Work function and density of states near the Fermi level of films with (110) faces

This table holds calculated work function and density of states near the Fermi level for 6 films with (110) faces. The method is LDA, the program CP2K. The structures were relaxed beforehand with PBE.

\begin{tabular}{lrrrr}
\hline
crystal & crystal structure & film & work function (eV) & DOS within 0.2 eV of the Fermi level (states/eV per atom) \\
\hline
ZnCu(110) & – & 8 Å, Cu at the surface & 4.864 & 0.366 \\
TiVGe4(110) & F222 & 4.3 Å & 4.657 & 0.537 \\
AlNiCu(110) & half-Heusler & 7.9 Å & 4.605 & 0.546 \\
TiCu(110) & P4/nmm & 4.4 Å & 4.429 & 1.238 \\
TiAl(110) & P4/mmm & 8.0 Å & 4.132 & 1.100 \\
LaHg(110) & CsCl type & 13.8 Å & 3.425 & 1.250 \\
\hline
\end{tabular}

A higher density of states near the Fermi level tends to go with a smaller work function. Compare TiCu(110) with TiAl(110): density of states near the Fermi level 1.238 states/eV per atom against 1.100 states/eV per atom, work function 4.429 eV against 4.132 eV. The density of states near the Fermi level of TiCu(110) is higher, and still its work function is larger. Averaged over the 3 crystals that contain copper, the work function is 4.633 eV, against 4.071 eV for the others.